This entry collects mean nearest-neighbour distance, electron affinity, band gap and ionisation energy of 19 films that contain oxygen. We calculated everything with r2SCAN, using the unnamed plane-wave code.

```
crystal           crystal structure                    film  mean nearest-neighbour distance (Å)  electron affinity (eV)  band gap (eV)  ionisation energy (eV)
CO2(100)                   P4_12_12                   4.0 Å                                 1.24                     2.9           5.38                     8.3
RbBrO3(11-20)                   R3m                   9.2 Å                                 1.92                     2.2           4.71                     6.9
GeO2(101)                  P4_12_12                   4.1 Å                                 1.76                     4.4           4.35                     8.7
SrHfO3(100)                    Pnma                   8.7 Å                                 2.11                     1.9           4.10                     6.0
HfO2(100)                  P4_2/nmc                   8.8 Å                                 2.05                     1.6           3.71                     5.3
TiO2(110)                      Pbcn                   3.5 Å                                 1.79                     4.4           3.62                     8.0
SrTiO3(100)                  I4/mcm                   5.6 Å                                 1.96                     2.1           3.54                     5.7
SiGeO4(010)                    Cmmm                   6.1 Å                                 1.77                     5.0           3.34                     8.3
MgGeO3(10-11)                   R-3                   8.2 Å                                 1.85                     3.1           3.08                     6.1
ZnGeO3(10-11)                   R-3                   4.1 Å                                 1.88                     3.9           2.84                     6.8
ScAl2InO6(001)               P2_1/c                  10.3 Å                                 1.85                     4.6           2.40                     7.0
AlInO3(11-20)                   R3c                   7.8 Å                                 1.90                     4.4           2.37                     6.8
Zn2SiO4(010)                   Pbam                   4.7 Å                                 1.81                     3.1           2.17                     5.2
Ag2SeO4(001)                   Fddd                  12.5 Å                                 1.86                     5.4           1.14                     6.5
BaNiO3(11-20)                P6_3mc                   8.4 Å                                 2.01                     4.2           1.01                     5.2
CaZn2CdO4(110)                    –  9 Å, Ca at the surface                                 2.15                     3.2           0.81                     4.0
AlInCu2O4(10-10)              P-3m1                  13.3 Å                                 1.89                     4.2           0.63                     4.8
SrZrO2(11-20)                   R3m                   5.4 Å                                 2.07                     2.5           0.19                     2.7
HfVO4(010)                     Cmmm                   6.6 Å                                 1.90                     5.2           0.15                     5.4
```

CaZn2CdO4(110) comes out with the largest mean nearest-neighbour distance, 2.15 Å. The smallest mean nearest-neighbour distance belongs to CO2(100), at 1.24 Å. In most cases the crystal with the larger mean nearest-neighbour distance has the lower ionisation energy. Not every pair follows it. For RbBrO3(11-20) the mean nearest-neighbour distance is 1.92 Å and for Zn2SiO4(010) it is 1.81 Å, but the ionisation energy of RbBrO3(11-20) (6.9 eV) is higher than that of Zn2SiO4(010) (5.2 eV).